# Computed band gap and electron affinity of films that contain cadmium

Each of the 12 films that contain cadmium in the table has been treated with LDA in CP2K, and the band gap and electron affinity given there are the results of these calculations. Geometries were taken from an earlier relaxation with PBEsol.

| crystal | crystal structure | film | band gap (eV) | electron affinity (eV) |
|---|---|---|---|---|
| CdF2(110) | fluorite | 3.8 Å | 3.091 | 5.2 |
| MgCd2Se3(100) | I-4m2 | 4.3 Å | 2.151 | 3.9 |
| MgCdSeS(11-20) | R3m | 6.2 Å | 2.056 | 3.9 |
| Zn3Cd2Se2S3(11-20) | R3m | 8.0 Å | 1.915 | 4.2 |
| ZnCd3Se4(11-20) | P3m1 | 6.3 Å | 1.807 | 4.1 |
| Zn4CdSe5(11-20) | R3m | 6.1 Å | 1.767 | 4.0 |
| CdTe(11-20) | wurtzite | 9.2 Å | 1.700 | 3.8 |
| Cd3HgTe4(010) | Cm | 11.5 Å | 1.225 | 4.2 |
| Zn3CdHgSe5(100) | Imm2 | 6.2 Å | 1.213 | 4.2 |
| Zn3CdO4(11-20) | P3m1 | 6.6 Å | 1.101 | 5.2 |
| NaLaCd4P4(100) | P2/m | 14.0 Å | 0.797 | 3.7 |
| ZnCdO2(11-20) | P3m1 | 8.4 Å | 0.723 | 5.4 |

The band gap ranges from 0.723 eV for ZnCdO2(11-20) to 3.091 eV for CdF2(110). Across these crystals, band gap and electron affinity appear to vary independently of one another.